Calculated density, band gap and volume per atom for crystals of space group R3 that contain oxygen

Using SIESTA and vdW-DF-C09, the density, band gap and volume per atom were calculated for 7 crystals of space group R3 that contain oxygen, as listed in the table below.

\begin{tabular}{lrrr}
\hline
crystal & density (g/cm³) & band gap (eV) & volume per atom (Å³) \\
\hline
KV2HO6 & 3.215 & 2.2 & 12.292 \\
NaLiNb2O6 & 4.555 & 3.0 & 11.365 \\
ScAlIn2O6 & 5.744 & 2.5 & 11.494 \\
Na2NbBiO6 & 5.767 & 0.8 & 12.781 \\
Li2TaNbO6 & 6.024 & 3.4 & 10.577 \\
ScAlBi2O6 & 7.362 & 1.7 & 13.215 \\
LiPb2BiO6 & 8.496 & 0.7 & 14.195 \\
\hline
\end{tabular}

The volume per atom ranges from 10.577 Å³ for Li2TaNbO6 up to 14.195 Å³ for LiPb2BiO6. A larger band gap tends to come with a smaller volume per atom in this table. ScAlBi2O6 and Na2NbBiO6 go against this: ScAlBi2O6 has a band gap of 1.7 eV and Na2NbBiO6 one of 0.8 eV, but the volume per atom is 13.215 Å³ for ScAlBi2O6 and 12.781 Å³ for Na2NbBiO6, so that of ScAlBi2O6 is larger.